### Density, density of states near the Fermi level, Fermi velocity and volume per atom of crystals of space group R-3m

The table lists the density, density of states near the Fermi level, Fermi velocity and volume per atom of 10 crystals of space group R-3m, calculated with r2SCAN in VASP.

| crystal | density (g/cm³) | DOS within 0.2 eV of the Fermi level (states/eV per atom) | mean Fermi velocity (×10⁵ m/s) | volume per atom (Å³) |
|---|---|---|---|---|
| Hg2TeS | 9.4 | 0.474 | 5.7 | 24.708 |
| TaW2C | 16.5 | 0.528 | 4.3 | 14.084 |
| TiCrC2 | 5.6 | 0.470 | 3.0 | 9.163 |
| LiMoS2 | 4.5 | 0.574 | 4.0 | 15.406 |
| Cd2SbBr | 6.3 | 0.237 | 7.1 | 28.235 |
| TaRu | 14.4 | 0.980 | 5.0 | 16.228 |
| WMoC2 | 12.1 | 0.552 | 6.5 | 10.425 |
| GaInP2 | 5.5 | 0.509 | 6.9 | 18.711 |
| AlSb | 5.5 | 0.505 | 14.0 | 22.577 |
| W2N | 17.4 | 0.545 | 4.0 | 12.127 |

As a tendency, the Fermi velocity was higher for crystals with a larger volume per atom. LiMoS2 was an exception when compared with WMoC2. Its volume per atom was larger, 15.406 Å³ against 10.425 Å³, and yet its Fermi velocity was lower, 4.0 ×10⁵ m/s against 6.5 ×10⁵ m/s. The highest Fermi velocity was found for AlSb, at 14.0 ×10⁵ m/s. The lowest Fermi velocity belonged to TiCrC2, at 3.0 ×10⁵ m/s.